We report calculated lattice parameter c, transverse speed of sound and band gap for 10 crystals of space group C2/m that contain phosphorus. Calculations used PBEsol in the unnamed code.

| crystal | c (Å) | transverse speed of sound (km/s) | band gap (eV) |
|---|---|---|---|
| BaSrCd4P4 | 7.514 | 2.535 | 0.8 |
| Ac4AsPH4Br2 | 7.384 | 2.266 | 1.3 |
| TaAsP | 7.562 | 3.407 | 0.0 |
| Ru3OsP8 | 5.874 | 4.607 | 0.6 |
| MoP2 | 7.448 | 4.549 | 0.0 |
| Na2Ag7P3 | 8.631 | 1.482 | 0.7 |
| RuOs3P8 | 5.884 | 4.269 | 0.7 |
| SrCaCd4P4 | 7.408 | 2.678 | 0.8 |
| SrCaZn4P4 | 6.951 | 3.226 | 0.7 |
| Na7Ag2P3 | 8.566 | 1.996 | 0.4 |

The highest transverse speed of sound is found for Ru3OsP8, the lowest transverse speed of sound for Na2Ag7P3. The data show a general trend of transverse speed of sound falling with increasing lattice parameter c.

Compared with Ac4AsPH4Br2, TaAsP has a larger lattice parameter c (7.562 Å against 7.384 Å), while its transverse speed of sound is higher (3.407 km/s against 2.266 km/s). Despite similar lattice parameter c (7.384 Å for Ac4AsPH4Br2, 7.448 Å for MoP2), the transverse speed of sound differs markedly: 2.266 km/s against 4.549 km/s.